The table below gives the electron affinity, minimum direct gap and ionisation energy of 7 films that contain oxygen, calculated with PW91 in SIESTA. Before these calculations, all structures were relaxed with PBEsol.

```
crystal          crystal structure                   film  electron affinity (eV)  minimum direct gap (eV)  ionisation energy (eV)
Sr2ZrHfO6(100)                I4/m                 11.5 Å                   1.807                    3.877                     5.7
SiO2(0001)                  P3_221                  7.3 Å                   4.855                    3.743                     8.6
PbCO3(010)                       –  8 Å, O at the surface                   3.090                    3.524                     6.6
SiGeO4(001)                   P2_1                  7.0 Å                   5.175                    2.820                     8.0
ScZnInO4(11-20)                R3m                  5.1 Å                   3.463                    1.831                     5.3
TiSiN2O(010)                    Cc                 11.6 Å                   3.229                    1.811                     5.0
RbKCu2O4(010)                 Amm2                  4.7 Å                   2.148                    1.198                     3.0
```

The minimum direct gap ranges from 1.198 eV for RbKCu2O4(010) to 3.877 eV for Sr2ZrHfO6(100). On the whole, the minimum direct gap and the ionisation energy rise together: a larger minimum direct gap mostly goes with a higher ionisation energy. One exception is Sr2ZrHfO6(100). Its minimum direct gap of 3.877 eV is larger than the 2.820 eV of SiGeO4(001), but its ionisation energy, 5.7 eV, is lower than that of SiGeO4(001), 8.0 eV.